## Results for crystals that contain yttrium: band gap, formation energy and volume per atom

For 9 crystals that contain yttrium, we calculated the band gap, formation energy and volume per atom with LDA, using CP2K 2026.2. The results are collected in the following table. The mean atomic mass in the table is not a calculated result. It follows directly from the formula.

| crystal | mean atomic mass (u) | band gap (eV) | formation energy (eV/atom) | volume per atom (Å³) |
|---|---|---|---|---|
| NaYNi4Si2 (P-6m2) | 50.35 | 0.000 | -0.45 | 15.46 |
| YP2 (P6/mmm) | 50.28 | 0.000 | -0.85 | 17.66 |
| YScGaN3 (I4mm) | 40.93 | 0.517 | -1.51 | 11.74 |
| YScAs2 (P4/mmm) | 70.93 | 0.000 | -1.54 | 21.27 |
| YAlN2 (P3m1) | 35.98 | 1.944 | -1.59 | 13.75 |
| YP (rock salt) | 59.94 | 0.000 | -1.75 | 21.36 |
| Y2ScAl2N5 (C2/m) | 34.68 | 0.653 | -1.80 | 11.43 |
| YGaO3 (R-3c) | 41.33 | 4.205 | -3.00 | 10.68 |
| LaYI2O2 (Imma) | 85.60 | 3.504 | -3.15 | 23.83 |

The formation energy and the band gap tend to move in opposite directions: where the formation energy is higher, the band gap is usually smaller. YScGaN3 and YP go against this tendency. With a formation energy of -1.51 eV/atom, YScGaN3 is above YP (-1.75 eV/atom), while the band gap of YScGaN3, 0.517 eV, is larger than that of YP, 0.000 eV.

The volumes here come from LDA, which usually gives them slightly smaller than measured. The densities are therefore slightly too high.